The table lists minimum direct gap, volume per atom, density and formation energy for 9 crystals of space group Pm. All values are calculated with TPSS in VASP.

| crystal | minimum direct gap (eV) | volume per atom (Å³) | density (g/cm³) | formation energy (eV/atom) |
|---|---|---|---|---|
| AlGaIn2N4 | 0.497 | 13.446 | 5.902 | -0.3493 |
| TiSn2Pb3O9 | 2.208 | 13.465 | 8.640 | -1.8095 |
| Hf2TiPb3O9 | 2.548 | 13.736 | 9.433 | -2.5498 |
| Zr2TiPb3O9 | 2.656 | 14.038 | 7.854 | -2.4933 |
| Al4As3P | 1.839 | 22.572 | 3.344 | -0.5224 |
| Ga4As3P | 0.733 | 22.574 | 4.916 | -0.3449 |
| Al2In2SbAs3 | 0.468 | 27.661 | 4.729 | -0.2559 |
| Sb2As2Te5Se | 0.380 | 30.492 | 6.047 | -0.0638 |
| Bi2Sb2Te5Se | 0.475 | 33.819 | 6.768 | -0.2113 |

Volume per atom is largest for Bi2Sb2Te5Se (33.819 Å³) and smallest for AlGaIn2N4 (13.446 Å³). Volume per atom and formation energy tend to rise together in this table. Zr2TiPb3O9 and AlGaIn2N4 go against this. Zr2TiPb3O9 has the larger volume per atom (14.038 Å³ against 13.446 Å³) but a lower formation energy (-2.4933 eV/atom against -0.3493 eV/atom). 3 crystals contain antimony. Their mean volume per atom is 30.657 Å³, that of the others 16.639 Å³. For AlGaIn2N4 and TiSn2Pb3O9, volume per atom is nearly equal at 13.446 Å³ and 13.465 Å³, yet formation energy is -0.3493 eV/atom and -1.8095 eV/atom.